The table below lists the maximum atomic spin moment and gap between filled and empty levels of 14 point defects in crystals that contain bromine, all calculated with HSE06@PBE in GPAW 26.7.0. The structures used here come from an earlier relaxation with PBEsol.

```
crystal,crystal structure,defect,max. spin moment of an atom (μB),gap between filled and empty levels (eV)
NaBr,rock salt,"Br vacancy, cell of 31 atoms",0.012,0.404
CaBrF,P4/nmm,"Br vacancy, cell of 23 atoms",0.024,0.615
RbMgHBr2,Pmmm,"Br vacancy, cell of 29 atoms",0.025,1.086
Li2IBr,P3m1,"Br vacancy, cell of 35 atoms",0.027,1.120
Sr2H2BrCl,P4mm,"H vacancy, cell of 23 atoms",0.041,1.496
Hg3Te2Br2,I2_13,"Sb-doped, cell of 28 atoms",0.186,0.728
Cs3ZnBr5,I4/mcm,"Ga-doped, cell of 36 atoms",0.263,1.004
Na2ZnBr4,Pnma,"Br vacancy (site 1 of 3), cell of 27 atoms",0.285,1.229
PbBrF,P4/nmm,"Te-doped, cell of 24 atoms",0.303,0.797
CsBr,CsCl type,"Br interstitial, cell of 33 atoms",0.306,1.367
KH2Br3O,Pc,"Br vacancy (site 3 of 3), cell of 27 atoms",0.323,2.026
K2SnBr6,P2_1/c,4.17% Se,0.329,1.720
CaH12Br2O6,P321,"Br interstitial, cell of 43 atoms",0.349,1.535
Cs2PdBr4,P4/mmm,"S-doped, cell of 28 atoms",0.388,1.544
```

Of all crystals in the table, the Br vacancy in KH2Br3O has the largest gap between filled and empty levels (2.026 eV) and the Br vacancy in NaBr the smallest gap between filled and empty levels (0.404 eV). On the whole, the maximum atomic spin moment and the gap between filled and empty levels go up together: a larger maximum atomic spin moment tends to come with a larger gap between filled and empty levels.

Te-doped PbBrF and the H vacancy in Sr2H2BrCl do not follow this. The maximum atomic spin moment of Te-doped PbBrF is larger (0.303 μB versus 0.041 μB), but its gap between filled and empty levels of 0.797 eV is smaller than the 1.496 eV of the H vacancy in Sr2H2BrCl. The 4 crystals that contain hydrogen have a mean gap between filled and empty levels of 1.536 eV, the others one of 1.053 eV.